This table presents the minimum direct gaps of 12 crystals that contain titanium. The values were computed with PBEsol using VASP. The atomic positions and cell shapes had been optimized beforehand with PBE. The column for mean atomic mass follows from the formula of each crystal and does not depend on the calculations.

```
crystal	minimum direct gap (eV)	mean atomic mass (u)
KSrTiBiO6 (F-43m)	0.626	48.0
Sr2TiPbO6 (P4/mmm)	0.748	52.6
Zr2TiO6 (P-3m1)	1.932	36.3
BaSr2Ti3O9 (P-3m1)	1.942	40.0
SrCaTi2O6 (P4/mmm)	2.042	31.9
TiSO5 (Pnma)	2.115	22.8
Zr2HfTiO8 (P-4m2)	2.280	44.7
HfTi3O8 (P-4m2)	2.338	37.5
SrCaZrTiO6 (F-43m)	2.340	36.3
Ba2TiSnO6 (Fm-3m)	2.737	53.7
TiZnO3 (Pna2_1)	2.789	32.2
Hf3TiO8 (Amm2)	2.828	59.3
```

Knowing the mean atomic mass of a crystal in the table gives little indication of its minimum direct gap. At the upper end of the range of minimum direct gaps stands Hf3TiO8 with 2.828 eV, and at the lower end KSrTiBiO6 with 0.626 eV.